**Mean nearest-neighbour distance and minimum direct gap of crystals of space group I-4 from calculation**

The following table gives calculated values of mean nearest-neighbour distance and minimum direct gap for 8 crystals of space group I-4. The calculations were carried out in Quantum ESPRESSO at the vdW-DF3-opt1 level. Unlike the other columns, the mean atomic mass was not calculated but derived from the formula of each crystal.

```
crystal      mean nearest-neighbour distance (Å)  minimum direct gap (eV)  mean atomic mass (u)
LiAgB2O4                                  1.6754                     3.42                 25.05
LiAgB2S4                                  2.0738                     2.46                 33.08
Be2SiSnP4                                 2.2220                     1.24                 36.09
LiAgB2Se4                                 2.1966                     2.17                 56.54
LiCdAgSiSe4                               2.4084                     1.17                 71.40
CdCuAgSiSe4                               2.4054                     0.18                 78.47
MgAg2GeSe4                                2.4641                     0.42                 78.57
LiAgB2Te4                                 2.3969                     1.50                 80.85
```

- Within the table, MgAg2GeSe4 has the largest mean nearest-neighbour distance, at 2.4641 Å, while LiAgB2O4 has the smallest, at 1.6754 Å.
- The mean nearest-neighbour distance and the minimum direct gap broadly move in opposite directions, so that crystals whose mean nearest-neighbour distance is larger usually have a smaller minimum direct gap.
- One pair that departs from this trend is LiCdAgSiSe4 and CdCuAgSiSe4. Although the mean nearest-neighbour distance of LiCdAgSiSe4 is larger (2.4084 Å compared with 2.4054 Å), its minimum direct gap of 1.17 eV is larger than the 0.18 eV found for CdCuAgSiSe4.
- For CdCuAgSiSe4 the mean nearest-neighbour distance is 2.4054 Å and for LiAgB2Te4 it is 2.3969 Å, so the two hardly differ, yet the minimum direct gap amounts to 0.18 eV in the first case and 1.50 eV in the second.

Calculations of this kind do not show whether all of these crystals can actually be made, and some of them exist only on paper.